Here we compare maximum shift of a host atom, defect formation energy, outward shift of the neighbours and gap between filled and empty levels for 9 selenium vacancies. The values come from calculations with PBE+D3(BJ), run in GPAW 26.7.0.

\begin{tabular}{lrrrrrr}
\hline
crystal & crystal structure & defect & max. shift of a host atom (Å) & defect formation energy (eV) & mean outward shift of neighbours (Å) & gap between filled and empty levels (eV) \\
\hline
W4Se3S5 & Cm & Se vacancy (site 2 of 3), cell of 23 atoms & 0.1 & 3.1 & -0.068 & 0.48 \\
Al4Se3S & P3m1 & Se vacancy (site 1 of 3), cell of 31 atoms & 0.3 & 3.2 & -0.253 & 0.74 \\
Ga2TeSe & P3m1 & Se vacancy (site 3 of 4), cell of 47 atoms & 0.5 & 3.1 & -0.246 & 0.19 \\
Ga2In2Se3S & P3m1 & Se vacancy (site 3 of 3), cell of 31 atoms & 0.2 & 3.0 & -0.150 & 0.20 \\
WMoSe2S2 & P3m1 & Se vacancy (site 3 of 4), cell of 35 atoms & 0.0 & 2.8 & -0.020 & 0.02 \\
HfSeS & Cm & Se vacancy (site 3 of 3), cell of 26 atoms & 0.3 & 3.5 & 0.292 & 0.00 \\
Sn2SeS3 & P3m1 & Se vacancy, +1\% biaxial strain in the (0001) plane, cell of 23 atoms & 0.6 & 1.5 & 0.016 & 0.12 \\
Mo4Te2Se3S3 & Pm & Se vacancy (site 1 of 3), cell of 23 atoms & 0.1 & 3.0 & -0.029 & 0.00 \\
GaIn3TeSe3 & P3m1 & Se vacancy (site 1 of 3), cell of 31 atoms & 0.3 & 2.4 & -0.272 & 0.27 \\
\hline
\end{tabular}

Crystals with a larger outward shift of the neighbours mostly have a smaller gap between filled and empty levels. The trend is not strict. Not every crystal fits. The Se vacancy in W4Se3S5 has a larger outward shift of the neighbours than the Se vacancy in Ga2TeSe (-0.068 Å against -0.246 Å), but a larger gap between filled and empty levels (0.48 eV against 0.19 eV).

Each defect is neutral. The energies count atoms as exchanged with the pure elements.